## Calculated distance to the site's neighbours, maximum gap near the Fermi level and change in volume per atom for point defects in crystals that contain zirconium

Let's start with the table. It has 9 point defects in crystals that contain zirconium, and the distance to the site's neighbours, maximum gap near the Fermi level and change in volume per atom for each come from calculations with PBE in VASP.

| crystal | crystal structure | defect | mean distance to neighbours (Å) | max. gap near the Fermi level (eV) | change in volume (%) |
|---|---|---|---|---|---|
| BaZrO3 | cubic perovskite | 25% Ta | 2.038 | 3.08 | −1.83 |
| ZrO2 | P4_2/nmc | 6.25% N | 2.094 | 2.65 | 0.71 |
| ZrHf2TiO8 | Pmm2 | 12.5% N | 2.115 | 0.83 | 1.41 |
| Zr2TiSiO8 | I-4m2 | Bi-doped, cell of 48 atoms | 2.110 | 2.54 | 1.48 |
| ZrHfSi2O8 | I-4 | Ge-doped, cell of 24 atoms | 1.777 | 4.21 | 1.74 |
| SrZrO3 | cubic perovskite | 16.7% N | 2.155 | 2.03 | 2.12 |
| Zr2Fe2AsI | R3m | Pb-doped, cell of 24 atoms | 2.870 | 0.46 | 2.62 |
| ZrSiC2 | P3m1 | Bi-doped, cell of 36 atoms | 2.321 | 0.79 | 3.18 |
| KZrCuS3 | Cmcm | Pb-doped, cell of 36 atoms | 2.683 | 0.80 | 4.77 |

Among these crystals, Pb-doped KZrCuS3 has the largest change in volume per atom, 4.77 %, while BaZrO3 with 25% Ta has the smallest, −1.83 %. If you sort by change in volume per atom, you'll see that the distance to the site's neighbours mostly goes up along with it, so a larger change in volume per atom tends to come with a larger distance to the site's neighbours. If you compare Ge-doped ZrHfSi2O8 with ZrO2 with 6.25% N, it goes against the trend. Ge-doped ZrHfSi2O8 has the larger change in volume per atom (1.74 % against 0.71 %), and still its distance to the site's neighbours (1.777 Å) is smaller than that of ZrO2 with 6.25% N (2.094 Å). Take the 6 crystals that contain oxygen. Their mean change in volume per atom is 0.94 %. For the remaining crystals it's 3.52 %.